A look at the maximum shift of a host atom, defect formation energy and outward shift of the neighbours of point defects in crystals that contain nitrogen

For this comparison I took 7 point defects in crystals that contain nitrogen and calculated their maximum shift of a host atom, defect formation energy and outward shift of the neighbours with PET-OMat-S+D3(BJ), using UPET.

```
crystal     crystal structure                                               defect  max. shift of a host atom (Å)  defect formation energy (eV)  mean outward shift of neighbours (Å)
Si2GeSn3N8                 Pm    Si-on-Sn antisite (site 2 of 3), cell of 28 atoms                            0.3                        −2.670                                −0.242
Si5GeN8                   I-4  N vacancy (next to 1 Ge and 2 Si), cell of 27 atoms                            0.2                         3.860                                −0.058
Si3N4                  P6_3/m            N vacancy (site 1 of 2), cell of 27 atoms                            0.1                         5.190                                −0.044
GaInN2                     Cm            N vacancy (site 6 of 6), cell of 35 atoms                            0.3                         1.663                                −0.021
Si2GeN4                    Cc            N vacancy (site 3 of 4), cell of 27 atoms                            0.1                         4.842                                −0.004
Sc2AlIn2N5                R3m           In vacancy (site 2 of 2), cell of 39 atoms                            0.1                         4.341                                 0.090
InN               zinc blende                         In vacancy, cell of 31 atoms                            0.2                         6.460                                 0.220
```

Crystals with a larger outward shift of the neighbours mostly turn out to have a higher defect formation energy as well. The tendency does not hold for the In vacancy in Sc2AlIn2N5 compared with the N vacancy in Si3N4. Although the outward shift of the neighbours of the In vacancy in Sc2AlIn2N5 is larger (0.090 Å against −0.044 Å), its defect formation energy, 4.341 eV, is lower than the 5.190 eV of the N vacancy in Si3N4. The 3 crystals that contain indium average 0.096 Å in outward shift of the neighbours. The remaining ones average −0.087 Å. I treat the defects as neutral and quote their energies for atoms exchanged with the pure elements.